We calculate the ionisation energy, band gap and electron affinity of 7 sheets that contain oxygen with HSE06, using VASP, and collect the results in the table below. Before these calculations, another method, rev-vdW-DF2, relaxed the structures.

```json
[
  {"crystal": "MnH2O2", "form": "3 layers", "ionisation energy (eV)": 3.42, "band gap (eV)": 2.04, "electron affinity (eV)": 1.38},
  {"crystal": "NiH2O2", "form": "3 layers", "ionisation energy (eV)": 4.28, "band gap (eV)": 3.17, "electron affinity (eV)": 1.11},
  {"crystal": "SnO", "form": "4 layers", "ionisation energy (eV)": 5.51, "band gap (eV)": 2.45, "electron affinity (eV)": 3.06},
  {"crystal": "ScHO2", "form": "single layer", "ionisation energy (eV)": 6.20, "band gap (eV)": 5.27, "electron affinity (eV)": 0.93},
  {"crystal": "TiGeO3", "form": "single layer", "ionisation energy (eV)": 6.35, "band gap (eV)": 2.88, "electron affinity (eV)": 3.47},
  {"crystal": "CrClO", "form": "single layer", "ionisation energy (eV)": 7.61, "band gap (eV)": 3.38, "electron affinity (eV)": 4.23},
  {"crystal": "NiO2", "form": "3 layers", "ionisation energy (eV)": 9.38, "band gap (eV)": 2.38, "electron affinity (eV)": 7.00}
]
```

The ionisation energy is highest for NiO2, at 9.38 eV, and lowest for MnH2O2, at 3.42 eV. You can see a tendency for the electron affinity to be larger where the ionisation energy is higher. Compare ScHO2 and MnH2O2: the ionisation energy is 6.20 eV for ScHO2 and 3.42 eV for MnH2O2, while the electron affinity is 0.93 eV and 1.38 eV. So ScHO2 has the higher ionisation energy but a smaller electron affinity. Split the table into the 3 crystals that contain hydrogen and the rest. The mean ionisation energy is 4.63 eV in the first group and 7.21 eV in the second.